Below are 8 crystals of the Cu3Au type with their bulk modulus and maximum atomic spin moment. All values were calculated with PBE using Quantum ESPRESSO.

```
crystal  bulk modulus (GPa)  max. spin moment of an atom (μB)
FePt3                231.49                              3.33
MnZn3                 85.80                              2.92
Fe3Pd                160.07                              2.80
Fe3Pt                178.87                              2.79
CoAg3                 97.41                              1.83
Co3Ag                168.62                              1.80
VPd3                 182.08                              1.40
NiPd3                174.00                              0.87
```

The data show no evident relation between the maximum atomic spin moment and the bulk modulus.